For 8 crystals of the CdI2 type, the lattice parameter c and maximum atomic spin moment given here were obtained from rVV10 calculations carried out with the unnamed plane-wave code.

```
crystal  c (Å)  max. spin moment of an atom (μB)
FeCl2    5.786                               3.5
VS2      5.817                               0.5
VSe2     6.179                               0.8
CoBr2    6.021                               2.5
FeBr2    6.176                               3.5
FeI2     6.692                               3.4
VTe2     6.543                               1.4
TiCl2    6.213                               0.2
```

Although the lattice parameter c of VSe2 (6.179 Å) is almost equal to that of FeBr2 (6.176 Å), their maximum atomic spin moments differ markedly, at 0.8 μB and 3.5 μB. The values give no clear sign that the maximum atomic spin moment depends on the lattice parameter c here.